## Elastic constant C11 and bulk modulus of crystals with the zinc-blende structure

The table below lists the elastic constant C11 and bulk modulus of 8 crystals with the zinc-blende structure, calculated with vdW-DF-cx in SIESTA 5.4.2.

| crystal | C11 (GPa) | bulk modulus (GPa) |
|---|---|---|
| SiC | 385.3 | 217 |
| ZnO | 198.3 | 169 |
| SnC | 186.5 | 115 |
| SiGe | 128.3 | 74 |
| ZnSe | 83.8 | 68 |
| HgSe | 65.4 | 63 |
| CdSe | 68.4 | 59 |
| InAs | 75.9 | 54 |

In the table, SiC has the highest bulk modulus and InAs the lowest, with values of 217 GPa and 54 GPa respectively. On the whole, crystals with a higher elastic constant C11 also tend to have a higher bulk modulus, although the trend is not without exceptions. InAs is one case that doesn't fit. Its elastic constant C11 of 75.9 GPa is higher than the 65.4 GPa of HgSe. Its bulk modulus of 54 GPa is lower than the 63 GPa of HgSe. Consider ZnSe 68 GPa, CdSe 59 GPa, HgSe 63 GPa. Here one element moves down its group of the periodic table, and the bulk modulus goes up at some steps and down at others.